For 17 crystals of space group Pm, the table gives the estimated Vickers hardness and minimum optical phonon frequency as calculated with PET-OMAD-S in UPET.

\begin{tabular}{lrr}
\hline
crystal & estimated Vickers hardness (GPa) & min. optical phonon at Γ (cm⁻¹) \\
\hline
Al8As7P & 5.58 & 56.30 \\
In4As2PN & 4.20 & 37.41 \\
Si3GeSn2N8 & 10.08 & 82.92 \\
GaIn3As3N & 4.54 & 37.66 \\
Al5GaN6 & 16.92 & 149.99 \\
Ga5InAs4N2 & 6.55 & 49.62 \\
Si3Ge3Sn2 & 4.79 & 32.72 \\
Si7GeC8 & 25.84 & 153.33 \\
SiGe10Sn & 5.36 & 40.20 \\
AlIn7N8 & 8.30 & 63.39 \\
In4As3P & 3.87 & 39.77 \\
Al2GaInSb4 & 4.00 & 37.57 \\
Al3InN4 & 14.08 & 129.44 \\
AlGa4In3N8 & 11.35 & 69.32 \\
Si5Sn3 & 4.75 & 54.00 \\
Al3InAs4 & 4.88 & 43.98 \\
SiGeSnN4 & 8.26 & 76.33 \\
\hline
\end{tabular}

The estimated Vickers hardness ranges from 3.87 GPa for In4As3P to 25.84 GPa for Si7GeC8. Crystals with a higher minimum optical phonon frequency mostly have a higher estimated Vickers hardness as well. Compare In4As3P and Si3Ge3Sn2. The minimum optical phonon frequency of In4As3P is higher, 39.77 cm⁻¹ against 32.72 cm⁻¹, but its estimated Vickers hardness is lower: 3.87 GPa against 4.79 GPa. Splitting the table, we find a mean estimated Vickers hardness of 4.94 GPa among the 6 crystals that contain arsenic and 10.34 GPa among the remaining ones.